Change in volume per atom and maximum gap near the Fermi level for point defects in crystals that contain barium: calculated values

Listed below are 15 point defects in crystals that contain barium with their change in volume per atom and maximum gap near the Fermi level. All values were calculated with r2SCAN in the unnamed code.

| crystal | crystal structure | defect | change in volume (%) | max. gap near the Fermi level (eV) |
|---|---|---|---|---|
| Ba3ZnN2O | P4/mmm | As-doped, cell of 28 atoms | 4.97 | 0.988 |
| BaCuSi2P3 | P2_1/m | La-doped, cell of 42 atoms | -2.90 | 0.460 |
| BaTe | rock salt | Bi-doped, cell of 32 atoms | 0.36 | 1.385 |
| Ba2ZnAsN | P2_1/m | In-doped, cell of 40 atoms | 1.24 | 0.700 |
| Ba3Nb2O8 | R-3m | Hf-doped, cell of 26 atoms | 1.01 | 4.864 |
| BaBiO3 | R-3 | Sn-doped, cell of 30 atoms | -2.31 | 0.685 |
| Ba2ZrO4 | I4/mmm | Sr-doped, cell of 35 atoms | -0.88 | 3.643 |
| BaAl2Se2S2 | Cccm | 25% As | 0.50 | 2.353 |
| BaTiO3 | Amm2 | 12.5% Lu | -2.37 | 2.616 |
| BaLiAgGeSe4 | I-4 | In-doped, cell of 32 atoms | 0.88 | 1.240 |
| BaCd2P2 | P-3m1 | S-doped, cell of 30 atoms | 0.53 | 0.963 |
| BaSb2O6 | P-31m | Y-doped, cell of 54 atoms | -2.76 | 3.513 |
| Ba2LaTaO6 | R-3 | Se-doped, cell of 30 atoms | 4.56 | 3.013 |
| BaBe3O4 | P-62c | Cl-doped, cell of 64 atoms | 2.64 | 3.689 |
| BaBBiS4 | P-1 | Zn-doped, cell of 42 atoms | -0.09 | 2.006 |

No clear tendency is found when the maximum gap near the Fermi level is compared with the change in volume per atom in this set. Of all crystals listed, Hf-doped Ba3Nb2O8 has the largest maximum gap near the Fermi level, at 4.864 eV, and La-doped BaCuSi2P3 the smallest, at 0.460 eV. A mean maximum gap near the Fermi level of 2.876 eV is found for the 8 crystals that contain oxygen, compared with 1.301 eV for the rest.